Calculated values of density of states near the Fermi level and maximum atomic spin moment for films with (111) faces

We calculated the density of states near the Fermi level and maximum atomic spin moment of 9 films with (111) faces with WC, running FLEUR, and the values are set out in the table below. Before these calculations, the structures had been relaxed with a different method, PBE.

\begin{tabular}{lrrrr}
\hline
crystal & crystal structure & film & DOS within 0.2 eV of the Fermi level (states/eV per atom) & max. spin moment of an atom (μB) \\
\hline
Fe3Pd(111) & Cu3Au type & 4.3 Å & 1.407 & 2.88 \\
Ni3Pt(111) & Cu3Au type & 4.2 Å & 1.856 & 0.78 \\
Ti4Ta2Ni3(111) & – & 10 Å, Ta at the surface & 1.815 & 0.19 \\
Fe3Ge(111) & Cu3Au type & 10.5 Å & 0.622 & 2.33 \\
Ni(111) & fcc & 8.1 Å & 1.817 & 0.72 \\
Co2Ag(111) & – & 7 Å, Co at the surface & 2.046 & 1.98 \\
CoRh(111) & – & 9 Å, Co at the surface & 1.696 & 2.00 \\
Fe(111) & bcc & 9.0 Å & 1.172 & 2.80 \\
FeNi3(111) & Cu3Au type & 6.1 Å & 0.942 & 2.98 \\
\hline
\end{tabular}

The largest maximum atomic spin moment in the table was that of FeNi3(111), 2.98 μB, and the smallest was that of Ti4Ta2Ni3(111), 0.19 μB. As a tendency, the maximum atomic spin moment decreased across the table as the density of states near the Fermi level increased. One exception was Co2Ag(111): its density of states near the Fermi level was higher than that of Ti4Ta2Ni3(111) (2.046 states/eV per atom against 1.815 states/eV per atom), yet its maximum atomic spin moment, 1.98 μB, was larger than the 0.19 μB of Ti4Ta2Ni3(111). Crystals that contain iron, of which there were 4, had a mean maximum atomic spin moment of 2.75 μB, compared with 1.13 μB for all others.